The table lists substitution energy and gap between filled and empty levels for 7 molybdenum-doped crystals, all computed with rev-vdW-DF2 in VASP.

```
crystal   crystal structure                      defect  substitution energy (eV)  gap between filled and empty levels (eV)
ReNCl4                   I4  Mo-doped, cell of 24 atoms                    −0.019                                      0.00
SnSeS                  P3m1  Mo-doped, cell of 24 atoms                    −0.119                                      0.00
ZrTe5                  Cmcm  Mo-doped, cell of 36 atoms                     3.164                                      0.00
W2TeSeS2               P3m1  Mo-doped, cell of 24 atoms                    −0.454                                      0.52
W4Te7Se                  Pm  Mo-doped, cell of 24 atoms                    −0.574                                      0.77
WSeS                  P-6m2  Mo-doped, cell of 24 atoms                    −0.238                                      0.77
W2TeSe3                P3m1  Mo-doped, cell of 24 atoms                    −0.418                                      0.80
```

Where the substitution energy is higher, the gap between filled and empty levels is mostly smaller. An exception: Mo-doped WSeS has a higher substitution energy than Mo-doped W2TeSeS2 (−0.238 eV, −0.454 eV), and still its gap between filled and empty levels is larger (0.77 eV, 0.52 eV). At 3.164 eV, the substitution energy of Mo-doped ZrTe5 is the highest here. The substitution energy of Mo-doped W4Te7Se, −0.574 eV, is the lowest. Only neutral defects are considered, and their energies assume atoms are exchanged with the pure elements.